Films with (111) faces: mean nearest-neighbour distance, surface energy and work function

The table lists the mean nearest-neighbour distance, surface energy and work function of 8 films with (111) faces, all calculated with PBEsol in the unnamed plane-wave code.

```
crystal	crystal structure	film	mean nearest-neighbour distance (Å)	surface energy (J/m²)	work function (eV)
In(111)	bcc	4.3 Å	3.227	0.57	3.99
AuSn2(111)	fluorite	15.4 Å	2.866	0.50	4.12
Ag(111)	fcc	21.1 Å	2.862	1.03	4.55
Ga2Au(111)	antifluorite	10.5 Å	2.628	0.80	4.32
W(111)	bcc	6.4 Å	2.618	4.05	4.17
Fe3Pt(111)	Cu3Au type	8.5 Å	2.567	2.27	5.03
TiCo3(111)	Cu3Au type	8.2 Å	2.455	2.63	4.93
V(111)	bcc	12.0 Å	2.418	3.00	3.89
```

Crystals with a higher surface energy mostly have a smaller mean nearest-neighbour distance. The tendency does not hold for W(111) and TiCo3(111). Of the two, W(111) has the higher surface energy (4.05 J/m² against 2.63 J/m²), while its mean nearest-neighbour distance is larger: 2.618 Å against 2.455 Å. At 4.05 J/m², the surface energy of W(111) is the highest in the set. That of AuSn2(111), 0.50 J/m², is the lowest.